## Computed band gap and effective electron mass for crystals of space group P3m1

We calculate band gap and effective electron mass for 7 crystals of space group P3m1 with r2SCAN, running GPAW, and list the results below. Before these calculations, another method, PBEsol, relaxes the crystal structures.

```
crystal,band gap (eV),electron mass (mₑ)
InAlN2,1.4,0.2
Pb4TeSeS2,1.1,0.2
YScGaN3,1.2,0.4
YScInN3,1.6,0.5
CsHfTlF6,6.4,1.0
LaLuO3,4.6,1.1
CsTiTlCl6,2.4,2.4
```

The band gap is largest for CsHfTlF6 (6.4 eV) and smallest for Pb4TeSeS2 (1.1 eV). We see a general tendency for a larger band gap to go with a larger effective electron mass. CsHfTlF6 and CsTiTlCl6 do not fit the tendency. With the larger band gap (6.4 eV against 2.4 eV), CsHfTlF6 still has the smaller effective electron mass (1.0 mₑ against 2.4 mₑ). For the 3 entries that contain nitrogen, the mean band gap comes to 1.4 eV. The other entries give 3.6 eV.